## Maximum atomic spin moment and volume per atom of crystals that contain chromium

I run PBE+U calculations in VASP 6.6.1 for 10 crystals that contain chromium, and the table shows the resulting maximum atomic spin moment and volume per atom. I include the mean atomic mass for comparison, but it comes straight from the formula, not from the calculations.

```
crystal     structure  mean atomic mass (u)  max. spin moment of an atom (μB)  volume per atom (Å³)
YCrFeO4            C2                  37.2                              3.72                 13.02
Ti2CrFeO6          P1                  30.0                              3.72                 11.07
Ba3CrO4F       I4/mcm                  60.8                              2.84                 17.75
V8Cr2O15F5       Amm2                  28.2                              2.93                 11.09
LiCrPO4          Pnma                  22.0                              3.75                 11.09
VCrPbO4          Pnma                  53.4                              3.00                 11.97
NaCrPdF6       P4_2nm                  32.8                              2.88                 13.55
VCr2InO8         C2/m                  33.1                              1.78                 16.06
CrAg4SnO6      P6_322                  58.2                              2.95                 14.27
NaV2Cr3O8          Cm                  29.2                              2.94                 11.42
```

LiCrPO4 has the largest maximum atomic spin moment in the table, 3.75 μB, and VCr2InO8 the smallest, 1.78 μB. Crystals with a larger maximum atomic spin moment mostly have a smaller volume per atom, though not without exception. Against this tendency, YCrFeO4 has a larger maximum atomic spin moment than V8Cr2O15F5 (3.72 μB against 2.93 μB) and yet a larger volume per atom (13.02 Å³ against 11.09 Å³).